## Table of bulk modulus and Poisson's ratio: crystals that contain nitrogen

The table gives bulk modulus and Poisson's ratio for 13 crystals that contain nitrogen, calculated with PET-OMAD-S in UPET 0.3.1. The mean atomic mass column follows directly from each formula.

\begin{tabular}{lrrr}
\hline
crystal & bulk modulus (GPa) & mean atomic mass (u) & Poisson's ratio \\
\hline
YAl2In2N5 (I-4m2) & 148.7 & 44.3 & 0.345 \\
ScAl2N3 (I-4m2) & 175.1 & 23.5 & 0.321 \\
Ta5WN6 (Pmm2) & 325.9 & 97.7 & 0.247 \\
Zr2Ti3N5 (C2/m) & 249.3 & 39.6 & 0.266 \\
In3AsN2 (I-4m2) & 95.3 & 74.6 & 0.361 \\
MgMoN2 (P3m1) & 227.7 & 37.1 & 0.288 \\
Y2InN3 (Immm) & 161.4 & 55.8 & 0.260 \\
AlIn2As2N (Cm) & 76.4 & 70.1 & 0.303 \\
GaIn5N6 (P31m) & 136.9 & 60.7 & 0.316 \\
InAlN2 (Cm) & 160.5 & 42.5 & 0.299 \\
Al2GaN3 (P-3m1) & 265.5 & 27.6 & 0.227 \\
HfTi3CN3 (R3m) & 249.6 & 47.0 & 0.228 \\
YSc2AlN4 (P2/m) & 191.8 & 32.7 & 0.228 \\
\hline
\end{tabular}

The Poisson's ratio is highest for In3AsN2 and lowest for Al2GaN3. Broadly, Poisson's ratio falls as bulk modulus rises. YAl2In2N5 and AlIn2As2N go against this tendency. The bulk modulus of YAl2In2N5 is 148.7 GPa and that of AlIn2As2N is 76.4 GPa, but the Poisson's ratio of YAl2In2N5, 0.345, is higher than that of AlIn2As2N, 0.303. The tendency likewise fails for ScAl2N3 against InAlN2: a higher bulk modulus (175.1 GPa against 160.5 GPa) goes with a higher Poisson's ratio (0.321 against 0.299). Split by whether they contain indium, the crystals give mean Poisson's ratios of 0.314 for the 6 that do and 0.258 for the others.